This section reports the band gap and lattice parameter a of 11 crystals of space group Fm-3m that contain oxygen. The values were calculated with VASP 6.6.1, using PBE.

| crystal | band gap (eV) | a (Å) |
|---|---|---|
| LiOsPb2O6 | 0.000 | 7.98 |
| Ba2SnPbO6 | 0.000 | 8.53 |
| CaLaBi2O6 | 0.000 | 8.81 |
| ZrNbPb2O6 | 0.000 | 8.27 |
| LiOsGe2O6 | 0.000 | 7.72 |
| GaPb2BiO6 | 0.000 | 8.22 |
| Ba2ZnTeO6 | 0.523 | 8.26 |
| KLaSn2O6 | 1.074 | 8.20 |
| Li2TaNbO6 | 1.967 | 7.91 |
| ZrTiPb2O6 | 2.374 | 8.15 |
| Ba2ScNbO6 | 2.728 | 8.29 |

The smallest lattice parameter a was calculated for LiOsGe2O6, 7.72 Å, whereas CaLaBi2O6 reaches the largest lattice parameter a in the set, 8.81 Å. No clear relation between lattice parameter a and band gap is apparent in this table.